**Results for crystals that contain magnesium: elastic constant C11 and elastic constant C33**

Using SIESTA 5.4.2 with PW91, I obtained the elastic constant C11 and elastic constant C33 of 19 crystals that contain magnesium, listed in the table below.

| crystal | structure | C11 (GPa) | C33 (GPa) |
|---|---|---|---|
| KMgBi | P4/nmm | 48.63 | 32 |
| KMgSb | P4/nmm | 54.08 | 34 |
| KMgAs | P4/nmm | 66.21 | 38 |
| KMgP | P4/nmm | 76.17 | 44 |
| Li2MgPb | P6_3/mmc | 71.53 | 56 |
| MgCdTe2 | P3m1 | 51.92 | 60 |
| Mg2CdSb2 | P-3m1 | 58.33 | 67 |
| MgSiAs2 | I-42d | 94.49 | 69 |
| Mg3TeSeS | P3m1 | 68.25 | 72 |
| MgSiP2 | I-42d | 114.83 | 77 |
| Mg2SeS | R3m | 78.18 | 84 |
| Mg3P2 | P-3m1 | 112.63 | 100 |
| MgHg2N2 | P-3m1 | 136.53 | 165 |
| MgZn2N2 | P-3m1 | 235.26 | 175 |
| MgSiN2 | I-42d | 299.50 | 181 |
| Mg2ZnCdO4 | P4mm | 254.37 | 184 |
| MgSnN2 | P3m1 | 189.33 | 191 |
| MgGeN2 | P3m1 | 219.52 | 260 |
| MgGeN2 | R3m | 223.93 | 277 |

As a rule, though with some exceptions, I find a higher elastic constant C11 for crystals whose elastic constant C33 is higher. The tendency does not hold for MgCdTe2 and KMgAs. The elastic constant C33 of MgCdTe2 is higher (60 GPa, against 38 GPa for KMgAs). Its elastic constant C11 is lower (51.92 GPa, against 66.21 GPa).